We calculated the work function and density of states near the Fermi level of 10 films that contain magnesium with PBEsol. The calculations were run in VASP. The results are in the table. The crystal structures were relaxed with PBE before these calculations.

| crystal | crystal structure | film | work function (eV) | DOS within 0.2 eV of the Fermi level (states/eV per atom) |
|---|---|---|---|---|
| Ca6MgAu(100) | C2/m | 11.8 Å | 2.80 | 1.02 |
| Li2Mg(100) | Cmcm | 7.3 Å | 3.35 | 0.67 |
| MgCd(110) | Pmma | 4.1 Å | 3.67 | 0.50 |
| MgIn(110) | P4/mmm | 13.9 Å | 3.97 | 0.48 |
| Mg2Al5Ni7(110) | – | 14 Å, Mg at the surface | 4.08 | 0.45 |
| MgCu2SnSe4(100) | C2/m | 12.6 Å | 5.60 | 0.40 |
| MgB2(11-20) | P6/mmm | 7.7 Å | 4.47 | 0.34 |
| MgHf2IN3(110) | P4/mmm | 11.2 Å | 4.86 | 0.30 |
| MgHgS2(110) | P4/mmm | 13.6 Å | 4.95 | 0.22 |
| SrMgFeO4(001) | – | 12 Å, Mg at the surface | 4.72 | 0.18 |

Of all the crystals, MgCu2SnSe4(100) has the largest work function (5.60 eV). Ca6MgAu(100) has the smallest work function (2.80 eV). The work function and the density of states near the Fermi level tend to move in opposite directions. A crystal with a larger work function usually has a lower density of states near the Fermi level. MgCu2SnSe4(100) does not fit the trend when compared with SrMgFeO4(001). It has the larger work function of the two (5.60 eV and 4.72 eV). However, its density of states near the Fermi level is higher (0.40 states/eV per atom and 0.18 states/eV per atom).